We report calculated outward shift of the neighbours, gap between filled and empty levels, defect formation energy and maximum shift of a host atom for 8 point defects in crystals that contain cadmium. Calculations used PBEsol in VASP.

| crystal | crystal structure | defect | mean outward shift of neighbours (Å) | gap between filled and empty levels (eV) | defect formation energy (eV) | max. shift of a host atom (Å) |
|---|---|---|---|---|---|---|
| Mg2ZnCdO4 | P3m1 | Zn vacancy, cell of 31 atoms | 0.2 | 0.000 | 5.791 | 0.223 |
| Mg4ZnCdO6 | P-3m1 | Cd-on-Mg antisite (site 2 of 2), cell of 48 atoms | 0.1 | 1.778 | 4.124 | 0.131 |
| HgCdTe2 | R3m | Hg vacancy (site 2 of 2), cell of 31 atoms | −0.3 | 0.000 | 1.615 | 0.338 |
| CaCdO2 | P4/mmm | Cd-on-Ca antisite, cell of 32 atoms | 0.0 | 0.297 | 3.987 | 0.023 |
| Cd3HgS4 | P3m1 | Hg-on-Cd antisite (site 3 of 3), cell of 32 atoms | 0.0 | 0.427 | 0.911 | 0.029 |
| Cs2CdPbF6 | Fm-3m | Cd vacancy, cell of 39 atoms | 0.2 | 0.000 | 4.737 | 0.213 |
| Cd2AsP3 | C2 | P vacancy (next to 2 P), cell of 23 atoms | −0.6 | 0.000 | 1.887 | 0.660 |
| Cd6Te3Se2S | P3m1 | Se-on-Te antisite (site 3 of 3), cell of 36 atoms | −0.1 | 0.073 | −0.440 | 0.137 |

Averaged over the 3 crystals that contain oxygen, the gap between filled and empty levels is 0.692 eV. The other crystals average 0.100 eV. Crystals with a larger gap between filled and empty levels tend to have a smaller maximum shift of a host atom. The Cd-on-Mg antisite in Mg4ZnCdO6 deviates from this trend: its gap between filled and empty levels (1.778 eV) exceeds that of the Cd-on-Ca antisite in CaCdO2 (0.297 eV), yet its maximum shift of a host atom (0.131 Å) is larger than that of the Cd-on-Ca antisite in CaCdO2 (0.023 Å). Defect energies are computed for neutral defects, using the pure elements as the reference for exchanged atoms.